Crystals of space group C2/m and their calculated Young's modulus and maximum zone-centre phonon frequency without LO shift

Listed below are the Young's modulus and maximum zone-centre phonon frequency without LO shift of 19 crystals of space group C2/m. The numbers come from calculations with MACE-MPA-0+D3(BJ) as the method and MACE 0.3.16 as the code.

| crystal | Young's modulus (GPa) | max. phonon at Γ, no LO shift (cm⁻¹) |
|---|---|---|
| LiBiBr4 | 18.1 | 249.7 |
| LiBiCl4 | 19.0 | 281.7 |
| LiBiI4 | 20.6 | 220.9 |
| GeSn2Se6 | 36.6 | 213.5 |
| Bi2Sb2Te3S3 | 37.5 | 240.8 |
| Bi4AsTe4Cl | 39.6 | 145.4 |
| Bi4PClO4 | 62.3 | 507.1 |
| ZrHf4S10 | 64.1 | 331.1 |
| ZrHf2TiS8 | 66.2 | 338.9 |
| HfTiSn2S8 | 74.8 | 338.9 |
| Zn2GePb2O8 | 79.5 | 596.2 |
| W2TeSe3 | 84.7 | 278.2 |
| ZnSnO3 | 120.7 | 646.3 |
| LaMg2TaO6 | 122.0 | 778.9 |
| Ce3SnO8 | 166.0 | 561.1 |
| TiZnO3 | 176.2 | 720.1 |
| Mg4ZrTiO8 | 187.5 | 674.7 |
| Sr2ZrHfO6 | 213.2 | 781.2 |
| Li3AlGa2O6 | 247.7 | 613.8 |

No crystal here exceeds Li3AlGa2O6 in Young's modulus, which reaches 247.7 GPa, and none falls below LiBiBr4, which comes to 18.1 GPa. Crystals with a higher Young's modulus tend to have a higher maximum zone-centre phonon frequency without LO shift as well.

The tendency does not hold for W2TeSe3 compared with Bi4PClO4. With 84.7 GPa its Young's modulus is higher than the 62.3 GPa of Bi4PClO4, while its maximum zone-centre phonon frequency without LO shift of 278.2 cm⁻¹ is lower than 507.1 cm⁻¹. Averaged over the 9 crystals that contain oxygen, the Young's modulus is 152.8 GPa, and over the remaining ones it is 46.1 GPa. It should be kept in mind that some of these crystals exist only on paper, and calculations like these do not show whether they can be made.